# Point defects in crystals that contain iron, calculated density of states near the Fermi level and maximum atomic spin moment

This table covers 12 point defects in crystals that contain iron. Listed are density of states near the Fermi level and maximum atomic spin moment, calculated at the HSE06 level with the unnamed plane-wave code. Geometries come from an earlier relaxation with r2SCAN.

| crystal | crystal structure | defect | DOS within 0.4 eV of the Fermi level (states/eV per atom) | max. spin moment of an atom (μB) |
|---|---|---|---|---|
| BaFeO3 | P6_3/mmc | Co-doped, cell of 30 atoms | 0.01 | 4.050 |
| FePt3 | P4/mmm | Ag-doped, cell of 32 atoms | 0.44 | 3.900 |
| Sr2Fe2Se2OF2 | I4/mmm | Sr vacancy, cell of 35 atoms | 0.01 | 3.818 |
| FeIr4 | I4/m | Cu-doped, cell of 30 atoms | 0.54 | 3.627 |
| FeNi3 | Cu3Au type | Nb-doped, cell of 32 atoms | 0.20 | 3.579 |
| Fe | fcc | far pair of Al dopants, cell of 27 atoms | 0.49 | 3.175 |
| AlFeCo2 | Heusler | Ga-doped, cell of 32 atoms | 0.43 | 3.168 |
| ZrFe4P2 | P4_2/mnm | P vacancy, cell of 27 atoms | 0.34 | 3.066 |
| GaFe3 | P6_3/mmc | far pair of Ni dopants, cell of 24 atoms | 0.36 | 3.034 |
| Fe6Ge2B | P-62m | Pb-doped, cell of 27 atoms | 0.36 | 2.962 |
| Fe2B | I4/mcm | Al-doped, cell of 24 atoms | 0.30 | 2.931 |
| FeGe2 | I4/mcm | Sb-doped, cell of 24 atoms | 0.24 | 2.633 |

No clear link between maximum atomic spin moment and density of states near the Fermi level appears in these data. Maximum atomic spin moment is largest for Co-doped BaFeO3 (4.050 μB) and smallest for Sb-doped FeGe2 (2.633 μB).